The table below lists the density and longitudinal speed of sound of 11 crystals that contain magnesium, as they were calculated with PBEsol in Quantum ESPRESSO.

| crystal | density (g/cm³) | longitudinal speed of sound (km/s) |
|---|---|---|
| Cs2MgZnF6 (Fm-3m) | 5.3 | 4.795 |
| MgS (zinc blende) | 2.1 | 6.256 |
| Y2MgB6 (R-3m) | 4.4 | 8.824 |
| Mg4ZnO5 (I4/mmm) | 4.3 | 8.574 |
| Mg2AgSb (Heusler) | 5.5 | 3.954 |
| Mg3ZnO4 (Cmmm) | 4.4 | 8.315 |
| MgPbS2 (Pmmn) | 5.6 | 4.389 |
| MgCdHgS3 (P3m1) | 5.0 | 4.063 |
| Mg3CdO4 (P-43m) | 4.0 | 6.384 |
| MgZnAl4Se8 (F-43m) | 4.6 | 4.952 |
| MgZn2CdS4 (P3m1) | 3.8 | 5.029 |

Where the longitudinal speed of sound was higher, the density was mostly lower. An exception was found in Y2MgB6 and MgS. Although the longitudinal speed of sound was higher for Y2MgB6 (8.824 km/s) than for MgS (6.256 km/s), the density of Y2MgB6 was higher: 4.4 g/cm³ against 2.1 g/cm³. Among the crystals of the table, MgPbS2 had the highest density, at 5.6 g/cm³, and MgS the lowest, at 2.1 g/cm³.

It should be kept in mind that some of these crystals existed only on paper, and calculations of this kind did not establish whether each could be made.